Surface energy and band gap for a set of films with (110) faces

Using SIESTA at the vdW-DF-C09 level, we obtained the surface energy and band gap of 10 films with (110) faces, as listed below.

| crystal | crystal structure | film | surface energy (J/m²) | band gap (eV) |
|---|---|---|---|---|
| KH(110) | rock salt | 7.9 Å | 0.4 | 2.75 |
| GaAgSe2(110) | I-42d | 4.2 Å | 0.4 | 2.21 |
| CdTe(110) | zinc blende | 7.0 Å | 0.4 | 1.61 |
| GaAs(110) | zinc blende | 4.0 Å | 0.7 | 1.57 |
| MgZnO2(110) | P4/mmm | 8.6 Å | 1.2 | 1.44 |
| InSb(110) | zinc blende | 11.5 Å | 0.5 | 0.58 |
| MoSi2(110) | I4/mmm | 11.3 Å | 2.7 | 0.00 |
| V(110) | bcc | 16.7 Å | 3.0 | 0.00 |
| InNi2Sn(110) | Heusler | 9.0 Å | 1.1 | 0.00 |
| Ga4Ni3(110) | C2/m | 10.9 Å | 1.6 | 0.00 |

A larger band gap mostly goes together with a lower surface energy. Exceptions do occur. GaAs(110) has a larger band gap than InSb(110) (1.57 eV against 0.58 eV), yet its surface energy is higher (0.7 J/m² against 0.5 J/m²).